Here we look at 14 crystals that contain nitrogen. Their elastic constant C33, volume per atom and maximum zone-centre phonon frequency without LO shift were calculated with MACE-MPA-0, using MACE, and are given in the table.

| crystal | structure | C33 (GPa) | volume per atom (Å³) | max. phonon at Γ, no LO shift (cm⁻¹) |
|---|---|---|---|---|
| TaNbN2 | P4/mmm | 583.8 | 11.042 | 417.0 |
| TiMoN2 | P4/mmm | 534.4 | 9.789 | 423.7 |
| Ti3CrW2N6 | P-6 | 531.8 | 10.193 | 541.1 |
| Zr5C2N3 | R-3m | 454.7 | 12.531 | 543.5 |
| Zr2Hf3CN4 | R3m | 430.8 | 12.018 | 507.8 |
| Ta2RuN3 | P3 | 371.1 | 10.998 | 494.7 |
| ZnSiN2 | R3m | 367.8 | 10.861 | 966.5 |
| HfNbCrN3 | P3m1 | 362.9 | 10.249 | 503.2 |
| Sc2Hf2InN5 | R-3m | 241.9 | 13.524 | 595.4 |
| Al2PN | P-4m2 | 178.4 | 14.764 | 532.3 |
| Li2SnN2 | P-3m1 | 135.4 | 10.351 | 513.5 |
| In6AsP2N3 | P3m1 | 127.5 | 21.244 | 504.9 |
| In4SbP2N | R3m | 109.2 | 25.759 | 516.4 |
| RbMnCuN2 | P-4m2 | 88.2 | 16.589 | 471.1 |

Of all the crystals in the table, In4SbP2N has the largest volume per atom (25.759 Å³) and TiMoN2 the smallest (9.789 Å³). Most of the time, the crystals whose volume per atom is larger are the ones whose elastic constant C33 is lower. This does not hold for Zr5C2N3 and Li2SnN2, though: the volume per atom of Zr5C2N3 is larger (12.531 Å³ compared with 10.351 Å³), yet its elastic constant C33 is higher than that of Li2SnN2 (454.7 GPa compared with 135.4 GPa). TaNbN2 compared with HfNbCrN3 does not follow the tendency either. With 11.042 Å³ against 10.249 Å³, TaNbN2 has the larger volume per atom, yet TaNbN2 has an elastic constant C33 of 583.8 GPa, which is higher than the 362.9 GPa we got for HfNbCrN3. For the 3 crystals in the table that contain phosphorus, the mean volume per atom comes to 20.589 Å³. For all the others it is 11.650 Å³. TaNbN2 (11.042 Å³) and Ta2RuN3 (10.998 Å³) hardly differ in volume per atom. Their elastic constants C33, however, are 583.8 GPa and 371.1 GPa.